Minimum direct gaps across crystals of space group P3m1 that contain tellurium

We calculated the minimum direct gaps of 9 crystals of space group P3m1 that contain tellurium with PBE0, using VASP, and collected the results in the table below. Before the calculations, each structure was relaxed with PBEsol. Mean atomic masses were taken from the formulas rather than calculated.

| crystal | mean atomic mass (u) | minimum direct gap (eV) |
|---|---|---|
| Cd2TeSe | 108 | 1.780 |
| CdHgTeSe | 130 | 1.133 |
| MgZn2TeSe2 | 73 | 2.531 |
| HgZnTe2 | 130 | 1.435 |
| ZnCdTe2 | 108 | 2.348 |
| Mg2TeS | 52 | 3.041 |
| Mg4TeSeS2 | 46 | 3.001 |
| Zn4TeSe2S | 72 | 2.124 |
| Cd3HgTe2SeS | 113 | 1.140 |

By minimum direct gap, Mg2TeS comes out on top with 3.041 eV and CdHgTeSe at the bottom with 1.133 eV. Where the mean atomic mass is higher, the minimum direct gap is usually smaller. The tendency does not hold for MgZn2TeSe2 and Zn4TeSe2S. With 73 u, MgZn2TeSe2 has a higher mean atomic mass than Zn4TeSe2S (72 u), while its minimum direct gap, 2.531 eV, is larger than that of Zn4TeSe2S (2.124 eV). The mean minimum direct gap is 1.236 eV among the 3 crystals that contain mercury and 2.471 eV among the others.